The table lists the maximum zone-centre phonon frequency without LO shift, volume per atom and formation energy of 14 crystals of space group Imm2, calculated with SevenNet-l3i5 in SevenNet. Unlike the other columns, the mean atomic mass comes from the formula, not from the calculations.

<table>
<tr><th>crystal</th><th>max. phonon at Γ, no LO shift (cm⁻¹)</th><th>volume per atom (Å³)</th><th>mean atomic mass (u)</th><th>formation energy (eV/atom)</th></tr>
<tr><td>BaSrHf2O6</td><td>789.5</td><td>14.4</td><td>67.8</td><td>-3.3776</td></tr>
<tr><td>MgHfAl2O6</td><td>725.3</td><td>9.7</td><td>35.3</td><td>-2.9900</td></tr>
<tr><td>SrCaNb2O6</td><td>607.8</td><td>13.2</td><td>41.0</td><td>-2.7363</td></tr>
<tr><td>SrCaSn2O6</td><td>693.0</td><td>13.4</td><td>46.1</td><td>-2.2111</td></tr>
<tr><td>YScAlN3</td><td>626.9</td><td>11.8</td><td>33.8</td><td>-1.4480</td></tr>
<tr><td>YScGaN3</td><td>593.5</td><td>12.2</td><td>40.9</td><td>-1.1599</td></tr>
<tr><td>Mg2Hg3O5</td><td>485.6</td><td>15.9</td><td>73.0</td><td>-1.1194</td></tr>
<tr><td>YScInN3</td><td>525.3</td><td>13.2</td><td>48.5</td><td>-1.1026</td></tr>
<tr><td>Zn7Te2Se2S3</td><td>291.9</td><td>23.7</td><td>69.1</td><td>-0.6551</td></tr>
<tr><td>Ti4Al7Co</td><td>372.4</td><td>15.3</td><td>36.6</td><td>-0.4530</td></tr>
<tr><td>EuAl2In2</td><td>284.6</td><td>24.9</td><td>87.1</td><td>-0.2474</td></tr>
<tr><td>TaPd3Rh5</td><td>189.7</td><td>15.1</td><td>112.8</td><td>-0.2447</td></tr>
<tr><td>Al2In3Sb3As2</td><td>302.4</td><td>31.2</td><td>91.4</td><td>-0.1950</td></tr>
<tr><td>Cd6SiGeO2</td><td>272.4</td><td>19.1</td><td>80.7</td><td>-0.1660</td></tr>
</table>

The maximum zone-centre phonon frequency without LO shift broadly decreases as the formation energy increases across the table. One departure from this trend concerns Al2In3Sb3As2 and EuAl2In2. Although the formation energy of Al2In3Sb3As2 is higher (-0.1950 eV/atom versus -0.2474 eV/atom), its maximum zone-centre phonon frequency without LO shift is higher (302.4 cm⁻¹ versus 284.6 cm⁻¹).